Formation energy, density of states near the Fermi level and mean nearest-neighbour distance for crystals that contain thorium

The formation energy, density of states near the Fermi level and mean nearest-neighbour distance given below for 14 crystals that contain thorium were obtained from PBEsol calculations performed with the unnamed plane-wave code.

| crystal | structure | formation energy (eV/atom) | DOS within 0.2 eV of the Fermi level (states/eV per atom) | mean nearest-neighbour distance (Å) |
|---|---|---|---|---|
| Th2Au | I4/mcm | -0.43 | 1.228 | 3.0794 |
| ThHg2 | P6_3/mmc | -0.39 | 0.524 | 2.9651 |
| Th2Au3Pt | P-6m2 | -0.79 | 0.743 | 2.8630 |
| ThOs2 | cubic Laves | -0.21 | 0.849 | 2.8556 |
| ThGe2 | Cmmm | -0.67 | 0.388 | 2.8283 |
| ThInNi | P-62m | -0.50 | 0.558 | 2.8246 |
| ThRh2 | cubic Laves | -0.75 | 0.919 | 2.8235 |
| ThGe2 | Cmcm | -0.65 | 0.342 | 2.8146 |
| ThGaRh | P-62m | -0.90 | 0.626 | 2.7709 |
| ThGe2 | I4_1/amd | -0.58 | 0.578 | 2.7101 |
| ThCr2Si2 | I4/mmm | -0.46 | 0.859 | 2.5611 |
| ThNi2Ge2 | P4/nmm | -0.79 | 0.480 | 2.5221 |
| ThV2H2 | P6/mmm | -0.02 | 0.904 | 2.0972 |
| ThNi2H2 | P6/mmm | -0.45 | 0.540 | 1.8882 |

Th2Au shows the largest mean nearest-neighbour distance of all entries, 3.0794 Å. At the other end of the range lies ThNi2H2, with 1.8882 Å. Within this set, the density of states near the Fermi level shows no systematic dependence on the mean nearest-neighbour distance. A similar mean nearest-neighbour distance does not imply a similar density of states near the Fermi level: ThRh2 and ThGe2 (Cmcm) have a mean nearest-neighbour distance of 2.8235 Å and 2.8146 Å respectively, whereas their densities of states near the Fermi level are 0.919 states/eV per atom and 0.342 states/eV per atom.